### Results for crystals of space group I4/mcm that contain oxygen: lattice parameter a, formation energy and band gap

The table lists the lattice parameter a, formation energy and band gap of 6 crystals of space group I4/mcm that contain oxygen, calculated with PBEsol in ABINIT.

| crystal | a (Å) | formation energy (eV/atom) | band gap (eV) |
|---|---|---|---|
| LuAlO3 | 5.151 | -3.31 | 3.95 |
| AlInO3 | 5.246 | -2.19 | 0.84 |
| SrTiO3 | 5.483 | -3.27 | 1.99 |
| SrHfO3 | 5.700 | -3.46 | 4.15 |
| Ba3SiO5 | 7.242 | -2.95 | 3.40 |
| Ba3GeO5 | 7.261 | -2.55 | 2.85 |

In this table, the formation energy and the lattice parameter a show no clear relation. The lattice parameter a is largest for Ba3GeO5, at 7.261 Å, and smallest for LuAlO3, at 5.151 Å.